**Calculated mean nearest-neighbour distance, density of states near the Fermi level and density of crystals that contain lutetium**

The table lists the mean nearest-neighbour distance, density of states near the Fermi level and density of 11 crystals that contain lutetium, calculated with PBE+D3(BJ) in GPAW.

| crystal | structure | mean nearest-neighbour distance (Å) | DOS within 0.2 eV of the Fermi level (states/eV per atom) | density (g/cm³) |
|---|---|---|---|---|
| LuIn2Bi2As | P-6m2 | 2.771 | 0.06 | 6.9 |
| LaLuTe6 | Amm2 | 3.102 | 0.25 | 7.6 |
| LuNbSe6 | Pm | 2.595 | 0.25 | 6.9 |
| LuVS6 | Pm | 2.276 | 0.29 | 4.6 |
| LuTlCu2 | Heusler | 2.822 | 0.30 | 12.2 |
| LuInCu2 | Heusler | 2.799 | 0.33 | 10.2 |
| LuGaIn2 | P4/mmm | 3.088 | 0.41 | 9.1 |
| LuAu | CsCl type | 3.024 | 0.48 | 14.5 |
| LuAg | CsCl type | 3.045 | 0.54 | 10.8 |
| LuHg | CsCl type | 3.127 | 0.67 | 13.3 |
| LuMg | CsCl type | 3.174 | 1.08 | 6.7 |

The density of states near the Fermi level spans from 0.06 states/eV per atom for LuIn2Bi2As to 1.08 states/eV per atom for LuMg. In most cases, the density of states near the Fermi level is higher where the mean nearest-neighbour distance is larger.

The trend does not hold for LaLuTe6 and LuInCu2. Although the mean nearest-neighbour distance of LaLuTe6 is larger (3.102 Å versus 2.799 Å), its density of states near the Fermi level, 0.25 states/eV per atom, is lower than that of LuInCu2, 0.33 states/eV per atom. A further exception is LuIn2Bi2As: its mean nearest-neighbour distance is larger than that of LuVS6 (2.771 Å against 2.276 Å), yet its density of states near the Fermi level is lower (0.06 states/eV per atom against 0.29 states/eV per atom). With similar mean nearest-neighbour distances of 3.102 Å and 3.127 Å, LaLuTe6 and LuHg still differ markedly in density of states near the Fermi level: 0.25 states/eV per atom against 0.67 states/eV per atom.